We ran LDA calculations in CP2K for 8 crystals of space group R3m. The table shows the resulting formation energy, band gap and volume per atom.

```
crystal     formation energy (eV/atom)  band gap (eV)  volume per atom (Å³)
SnPbTeSe                         -0.37            0.2                28.745
CdSnAs2                          -0.03            0.0                27.419
Al2InBSb4                         0.14            0.0                26.945
Zn4SnTe4Se                       -0.21            0.0                24.614
Al3Ga4As7                        -0.40            0.9                22.261
Zn5Se4S                          -0.73            1.2                21.178
GaBP2                            -0.18            0.3                15.355
GaInN2                           -0.42            0.3                13.219
```

Compare the formation energy and band gap columns. Mostly, where the formation energy is higher, the band gap is smaller. Not all crystals follow it. GaBP2 has a higher formation energy than SnPbTeSe, -0.18 eV/atom versus -0.37 eV/atom. Its band gap, however, is larger: 0.3 eV versus 0.2 eV. Group the crystals by whether they contain tin. The 3 that do have a mean band gap of 0.1 eV. Those that do not have a mean of 0.5 eV.

Band gaps from LDA are usually smaller than measured ones.